**Density and static permittivity of crystals of two elements**

The density and static permittivity of 7 crystals of two elements were calculated with PBE+D3(BJ), using VASP 6.6.1, and are given in the table. The mean atomic mass is fixed by the formula and is not a result of the runs.

| crystal | density (g/cm³) | static relative permittivity | mean atomic mass (u) |
|---|---|---|---|
| GeF4 (I4/mmm) | 3.89 | 16.80 | 29.72 |
| BiI3 (C2/m) | 5.75 | 12.70 | 147.42 |
| CaBr2 (Pnnm) | 3.47 | 7.43 | 66.63 |
| TeO3 (C2/m) | 5.16 | 7.28 | 43.90 |
| CdCl2 (P6_3mc) | 4.07 | 6.99 | 61.10 |
| AgI (zinc blende) | 5.69 | 6.94 | 117.39 |
| ZnCl2 (I-42d) | 3.08 | 5.52 | 45.43 |

In this set, density does not follow static permittivity in any clear way. Static permittivity is almost the same for CdCl2 and AgI, 6.99 and 6.94, while density differs clearly: 4.07 g/cm³ against 5.69 g/cm³.